This section turns to 6 crystals of two elements, whose band gap and mean nearest-neighbour distance were computed with rev-vdW-DF2 as implemented in VASP and are listed in the table that follows.

```
crystal,structure,band gap (eV),mean nearest-neighbour distance (Å)
BeCl2,CdI2 type,5.8,2.259
SnF2,P2_12_12_1,3.4,2.147
PbSe,P6_3/mmc,1.1,2.982
AuCl3,P2_1/c,1.0,2.301
SiSe2,CdI2 type,0.3,2.485
AuO2,R-3m,0.0,2.115
```

In this table, the band gap and the mean nearest-neighbour distance do not appear to be related in any clear way.